# Minimum optical phonon frequency and elastic constant C11 of crystals that contain tantalum

This table gives minimum optical phonon frequency and elastic constant C11 for 9 crystals that contain tantalum, all values calculated with MACE-MPA-0 in MACE 0.3.16.

```
crystal     structure  min. optical phonon at Γ (cm⁻¹)  C11 (GPa)
HfTiTa2Si4        R3m                               80      207.0
TaNbC2          P-3m1                               80      490.4
Ta2P3           P-6m2                               76      201.5
Ba3Hf2TaO9     P4/mmm                               65      299.4
Ta3Co7Mo3         R3m                               64      341.0
Hf5TaC4         P-3m1                              −30      376.6
HfTaPb2O6      P4/mmm                              −64      299.0
Ba3Ta2PbO9      P-3m1                             −101      184.9
TiTa3O8        P4/mmm                             −200      359.2
```

Elastic constant C11 and minimum optical phonon frequency are not clearly related in these crystals. The 4 crystals that contain oxygen have a mean minimum optical phonon frequency of −75 cm⁻¹, the others one of 54 cm⁻¹. The elastic constant C11 of Ba3Hf2TaO9 (299.4 GPa) is close to that of HfTaPb2O6 (299.0 GPa), while the minimum optical phonon frequency is 65 cm⁻¹ and −64 cm⁻¹ respectively. In the table, negative phonon frequencies denote imaginary frequencies, which indicate that the structure is not stable in this form.